The table below lists the Drude plasma energy and Young's modulus of 8 crystals of two elements, calculated with PBE in VASP.

| crystal | Drude plasma energy (eV) | Young's modulus (GPa) |
|---|---|---|
| SnAs (rock salt) | 8.58 | 86.99 |
| Pt3Pb (Cu3Au type) | 2.06 | 123.08 |
| CuPd (CsCl type) | 5.68 | 123.72 |
| AlCu3 (Cu3Au type) | 8.79 | 123.86 |
| NbMo (Imma) | 7.22 | 216.85 |
| TaW3 (P2/m) | 6.38 | 329.09 |
| NiIr (P4/mmm) | 7.15 | 337.18 |
| WSi2 (I4/mmm) | 2.70 | 440.85 |

Knowing the Young's modulus of a crystal in this table gives little indication of its Drude plasma energy.